In this table you will find 10 point defects in crystals that contain titanium. I computed their defect formation energy and maximum shift of a host atom with MACE-MPA-0, running MACE 0.3.16.

| crystal | crystal structure | defect | defect formation energy (eV) | max. shift of a host atom (Å) |
|---|---|---|---|---|
| Ti2Al12WMo | I4/mmm | W-on-Al antisite (next to 8 Al, 2 Mo and 2 W), cell of 32 atoms | 1.582 | 0.119 |
| TiC | zinc blende | Ti vacancy, cell of 31 atoms | 6.286 | 0.612 |
| ZrTiN2 | R-3m | N interstitial, cell of 29 atoms | 3.193 | 0.602 |
| TiTaMo2Si8 | C222 | H interstitial, cell of 25 atoms | 0.873 | 0.233 |
| Ti2Mo2CN | I-4m2 | Mo interstitial, cell of 31 atoms | 2.620 | 2.440 |
| TiNbC2 | P4/mmm | O interstitial, cell of 33 atoms | 1.506 | 0.292 |
| ZrTiO4 | I-4m2 | Ti-on-Zr antisite, cell of 30 atoms | 0.835 | 0.122 |
| Ti3TaAl8 | Imm2 | Ti vacancy (site 2 of 3), cell of 23 atoms | 2.134 | 0.094 |
| HfTi2NbO8 | Cmm2 | O vacancy (site 1 of 4), cell of 23 atoms | 6.195 | 0.325 |
| HfTi2Nb2N5 | C2/m | Hf-on-Nb antisite, cell of 30 atoms | -1.535 | 0.110 |

The maximum shift of a host atom ranges from 0.094 Å for the Ti vacancy in Ti3TaAl8 up to 2.440 Å for the Mo interstitial in Ti2Mo2CN. As a rough rule, the larger the maximum shift of a host atom, the higher the defect formation energy, with some exceptions. Compare the H interstitial in TiTaMo2Si8 and the Ti vacancy in Ti3TaAl8. The maximum shift of a host atom is 0.233 Å for the H interstitial in TiTaMo2Si8 and 0.094 Å for the Ti vacancy in Ti3TaAl8, the defect formation energy 0.873 eV and 2.134 eV. Here the crystal with the larger maximum shift of a host atom has the lower defect formation energy, contrary to the trend. Of the crystals in the table, 3 contain carbon. Their mean maximum shift of a host atom is 1.115 Å, against 0.229 Å for the remaining ones. All defects here carry no charge. Their energies assume that atoms are exchanged with the pure elements.